Table of calculated density, elastic constant C33 and bulk modulus for crystals that contain rhodium

The density, elastic constant C33 and bulk modulus reported here for 9 crystals that contain rhodium are calculated values. They were obtained with MACE, using MACE-MPA-0.

| crystal | structure | density (g/cm³) | C33 (GPa) | bulk modulus (GPa) |
|---|---|---|---|---|
| Li8RhO6 | P6_3cm | 2.9 | 99.43 | 76.05 |
| Li4HgRh2Pb | R3m | 8.2 | 121.76 | 66.36 |
| Al4Rh | I4/m | 4.7 | 175.10 | 128.70 |
| Li2ScTaRh4 | R-3m | 9.2 | 225.42 | 141.75 |
| NbAl5Rh4 | P4/mmm | 7.5 | 262.88 | 188.64 |
| GaRh3Ge2 | P6/mmm | 8.6 | 299.83 | 153.49 |
| GaRh5P | P4/mmm | 10.3 | 322.10 | 220.86 |
| NbAlCoRh | P4mm | 8.4 | 324.54 | 202.24 |
| Co2PtRh | R-3m | 12.9 | 380.72 | 227.68 |

Where the elastic constant C33 is higher, the density is mostly higher too. Counter to this tendency, the density of NbAlCoRh (8.4 g/cm³) is lower than that of Li2ScTaRh4 (9.2 g/cm³), even though the elastic constant C33 of NbAlCoRh is higher (324.54 GPa vs 225.42 GPa). The highest density in the table is found for Co2PtRh, at 12.9 g/cm³, and the lowest for Li8RhO6, at 2.9 g/cm³.